Using UPET with PET-OMat-S, I calculated the change in volume per atom and distance to the site's neighbours of 8 magnesium-doped crystals, as listed below.

```
crystal    crystal structure                                                                defect  change in volume (%)  mean distance to neighbours (Å)
Cd5HgSe5S                 R3                                            Mg-doped, cell of 24 atoms                -0.931                           2.5899
GaIn3P4                 Pmm2   Mg-doped, +1.5% biaxial strain in the (001) plane, cell of 32 atoms                -0.262                           2.5407
MnFe2Si              Heusler                                            Mg-doped, cell of 32 atoms                -0.020                           2.4757
SiSn                    P3m1                                            Mg-doped, cell of 36 atoms                 0.005                           2.6719
Zn3Al5                  P2/m                                            Mg-doped, cell of 32 atoms                 1.201                           2.8789
TiSi2                   Fddd                                            Mg-doped, cell of 36 atoms                 1.301                           2.7718
LiAl                I4_1/amd  Mg-doped, −0.75% biaxial strain in the (001) plane, cell of 32 atoms                 1.426                           2.8038
Na3LiI4                P-43m                                            Mg-doped, cell of 32 atoms                 1.479                           2.7984
```

Crystals with a larger change in volume per atom mostly had a larger distance to the site's neighbours as well. One exception was Mg-doped MnFe2Si: its change in volume per atom was larger than that of Mg-doped Cd5HgSe5S (-0.020 % against -0.931 %), yet its distance to the site's neighbours was smaller (2.4757 Å against 2.5899 Å). Of all the crystals in the table, Mg-doped Na3LiI4 came out with the largest change in volume per atom, 1.479 %, while Mg-doped Cd5HgSe5S came out with the smallest change in volume per atom, -0.931 %.